**Table of lattice parameter a, Young's modulus and maximum zone-centre phonon frequency without LO shift for crystals of space group P6_3/mcm that contain silicon**

For 8 crystals of space group P6_3/mcm that contain silicon I calculated the lattice parameter a, Young's modulus and maximum zone-centre phonon frequency without LO shift with MACE-MPA-0, using MACE. The results are in the table below.

```
crystal     a (Å)  Young's modulus (GPa)  max. phonon at Γ, no LO shift (cm⁻¹)
Zr3Ta2Si3  7.8262                  221.0                                353.41
Ti3W2Si3   7.4319                  280.6                                419.83
Zr3Mo2Si3  7.7422                  207.2                                336.43
Lu2Si3O9   6.4667                  133.6                               1057.74
In2Si3O9   6.3861                  119.8                               1047.76
Hf3W2Si3   7.6274                  251.5                                344.11
Nb3W2Si3   7.4919                  236.6                                393.52
Y2Si3O9    6.5924                  112.0                               1036.21
```

Of all entries, Zr3Ta2Si3 has the largest lattice parameter a, at 7.8262 Å, and In2Si3O9 has the smallest, at 6.3861 Å. Crystals with a higher maximum zone-centre phonon frequency without LO shift mostly have a smaller lattice parameter a, though not in every case. Zr3Ta2Si3 does not fit the trend. Compared with Zr3Mo2Si3, its maximum zone-centre phonon frequency without LO shift is higher (353.41 cm⁻¹ against 336.43 cm⁻¹), while its lattice parameter a is larger (7.8262 Å against 7.7422 Å).